The following table summarizes calculated longitudinal speed of sound, transverse speed of sound and lattice parameter a for 9 crystals of space group Pm-3m that contain selenium. The calculations employed MACE-MPA-0 as implemented in MACE.

```
crystal,longitudinal speed of sound (km/s),transverse speed of sound (km/s),a (Å)
Zn3PbSe4,3.9,2.160,5.62
Zn4Se3S,4.5,2.478,5.30
Cd4SeS3,4.2,2.242,5.57
Li8Se3S,5.3,3.302,5.97
Ba4TeSe3,3.6,2.091,6.78
Pb4Se3S,3.1,1.701,6.18
Mg4Se3S,5.7,3.397,5.44
AlIn3Se4,3.2,1.779,5.84
Ca4Se3O,5.3,3.124,5.76
```

Of all entries, Mg4Se3S shows the highest longitudinal speed of sound, 5.7 km/s, whereas the longitudinal speed of sound of Pb4Se3S, 3.1 km/s, is the lowest. The longitudinal speed of sound generally follows the transverse speed of sound, being higher in crystals whose transverse speed of sound is higher.